### The density, maximum atomic spin moment and mean nearest-neighbour distance of crystals that contain manganese from calculation

The calculations used WC as implemented in SIESTA. They were carried out for 14 crystals that contain manganese. The table gives the resulting density, maximum atomic spin moment and mean nearest-neighbour distance.

```
crystal     structure  density (g/cm³)  max. spin moment of an atom (μB)  mean nearest-neighbour distance (Å)
MnRuO3            R3c              6.8                               3.3                                 1.94
Ba2MnCoO5      P4/mmm              6.5                               3.2                                 2.09
BaMn4O8          R-3m              4.7                               2.3                                 1.98
MnTlNi2       Heusler             11.4                               3.6                                 2.61
MnSe        NiAs type              6.0                               4.2                                 2.65
MnHgSeS          P3m1              6.0                               4.5                                 2.46
BaSrMnCoO5       Pmmm              6.1                               3.0                                 2.07
MnS              R-3m              4.5                               4.1                                 2.53
Sr2MnCoO5      P4/mmm              5.6                               2.9                                 2.04
MnCoRu2O6          R3              6.9                               2.8                                 1.93
MnCd4S5           R3m              4.5                               4.6                                 2.49
MnFe2Ni8Pt       Pmmm             10.3                               3.3                                 2.47
MnAsS            Pnma              4.5                               3.8                                 2.38
BaMnSb2        I4/mmm              6.2                               3.8                                 3.02
```

The largest mean nearest-neighbour distance in the table belongs to BaMnSb2, with 3.02 Å. The smallest belongs to MnCoRu2O6, with 1.93 Å. The maximum atomic spin moment and the mean nearest-neighbour distance tend to rise together. This holds for most, though not necessarily all, entries.

An exception appears with MnHgSeS and MnTlNi2. With 4.5 μB, MnHgSeS has the larger maximum atomic spin moment, while MnTlNi2 has 3.6 μB. The mean nearest-neighbour distance of MnHgSeS, 2.46 Å, is smaller than the 2.61 Å of MnTlNi2. A further exception involves MnCd4S5 and BaMnSb2. The maximum atomic spin moment is 4.6 μB for MnCd4S5 and 3.8 μB for BaMnSb2. So MnCd4S5 has the larger maximum atomic spin moment. Its mean nearest-neighbour distance of 2.49 Å is nevertheless smaller than the 3.02 Å of BaMnSb2.